Calculated shear modulus, bulk modulus and Poisson's ratio for crystals of space group Cm that contain sulfur

The values of shear modulus, bulk modulus and Poisson's ratio shown here for 7 crystals of space group Cm that contain sulfur come from r2SCAN+D3(BJ) calculations carried out in GPAW 26.7.0. The column for mean atomic mass is derived from the formula alone and is not a calculated result.

```
crystal    shear modulus (GPa)  mean atomic mass (u)  bulk modulus (GPa)  Poisson's ratio
Ga2SeS                   21.34                  62.6               34.62            0.244
Ga4TeSe2S                18.49                  74.6               29.96            0.244
Ga4Te3S                  17.30                  86.7               26.07            0.228
Ga4Se3S                  19.90                  68.5               32.22            0.244
Al2SeS                   14.45                  41.2               23.79            0.247
In2SeS                   19.90                  85.2               33.44            0.252
Ga4Te2SeS                16.39                  80.6               28.12            0.256
```

Ga2SeS has the highest bulk modulus in the table, at 34.62 GPa, while Al2SeS has the lowest bulk modulus, at 23.79 GPa. Crystals with a higher bulk modulus mostly show a higher shear modulus as well, with some exceptions. One exception is Ga4Te2SeS against Ga4Te3S: Ga4Te2SeS has the higher bulk modulus (28.12 GPa against 26.07 GPa), yet its shear modulus is lower, at 16.39 GPa compared with 17.30 GPa.